## Young's modulus and mean nearest-neighbour distance for a set of crystals that contain aluminium

Listed below are 8 crystals that contain aluminium with their Young's modulus and mean nearest-neighbour distance. These are calculated values, obtained with r2SCAN+D4 in the unnamed plane-wave code.

| crystal | Young's modulus (GPa) | mean nearest-neighbour distance (Å) |
|---|---|---|
| Al2TeSe (P-6m2) | 40 | 2.5468 |
| AlGaTeSe (P3m1) | 42 | 2.5216 |
| AlAs (zinc blende) | 113 | 2.4507 |
| Al4AsP3 (Amm2) | 126 | 2.3746 |
| Al3BP4 (P-43m) | 162 | 2.1666 |
| Zn2AlGa2InO8 (C2/m) | 224 | 1.9614 |
| Al2GaInO6 (R3) | 286 | 1.9123 |
| Al3BN4 (P-43m) | 389 | 1.7359 |

The order by Young's modulus is the exact reverse of the order by mean nearest-neighbour distance for all crystals in the table. The mean nearest-neighbour distance ranges from 1.7359 Å for Al3BN4 to 2.5468 Å for Al2TeSe.